### Calculated values of substitution energy and maximum gap near the Fermi level for point defects in crystals that contain tin

The table collects the calculated substitution energy and maximum gap near the Fermi level of 13 point defects in crystals that contain tin, obtained with PBE as implemented in Quantum ESPRESSO.

<table>
<tr><th>crystal</th><th>crystal structure</th><th>defect</th><th>substitution energy (eV)</th><th>max. gap near the Fermi level (eV)</th></tr>
<tr><td>Zr3Sn3N8</td><td>R-3m</td><td>O-doped, cell of 28 atoms</td><td>-1.98</td><td>1.40</td></tr>
<tr><td>CaSnO3</td><td>cubic perovskite</td><td>Sc-doped, cell of 40 atoms</td><td>2.38</td><td>1.36</td></tr>
<tr><td>TiSnO4</td><td>I-4m2</td><td>Ga-doped, cell of 30 atoms</td><td>1.16</td><td>2.26</td></tr>
<tr><td>HfSi2SnO8</td><td>I-4m2</td><td>V-doped, cell of 48 atoms</td><td>-1.13</td><td>1.28</td></tr>
<tr><td>HfSnO4</td><td>I4_1/amd</td><td>Zr-doped, cell of 24 atoms</td><td>0.18</td><td>2.50</td></tr>
<tr><td>ZrSn2S6</td><td>–</td><td>In-doped, sheet, cell of 27 atoms</td><td>0.67</td><td>1.00</td></tr>
<tr><td>SrSnO3</td><td>cubic perovskite</td><td>Hf-doped, cell of 40 atoms</td><td>-6.29</td><td>1.75</td></tr>
<tr><td>GeSnTeS</td><td>R3m</td><td>Al-doped, cell of 28 atoms</td><td>0.13</td><td>0.32</td></tr>
<tr><td>SnSiO4</td><td>P2_1</td><td>N-doped, cell of 24 atoms</td><td>4.78</td><td>1.67</td></tr>
<tr><td>TiNiSn</td><td>I-4m2</td><td>Au-doped, +0.75% biaxial strain in the (001) plane, cell of 24 atoms</td><td>0.79</td><td>0.32</td></tr>
<tr><td>ZnSnBr6</td><td>–</td><td>Al-doped, sheet, cell of 32 atoms</td><td>-0.27</td><td>1.86</td></tr>
<tr><td>MgCdSn2O6</td><td>R3</td><td>Cu-doped, cell of 40 atoms</td><td>5.34</td><td>0.56</td></tr>
<tr><td>Ge2SnTe2Se</td><td>P3m1</td><td>Cl-doped, cell of 24 atoms</td><td>0.25</td><td>0.51</td></tr>
</table>

No clear relation between substitution energy and maximum gap near the Fermi level is apparent in this table. For the remaining crystals the mean maximum gap near the Fermi level is 0.90 eV, whereas for the 7 crystals that contain oxygen it is 1.63 eV.

The defects are treated as neutral, and their energies refer to atoms exchanged with the pure elements.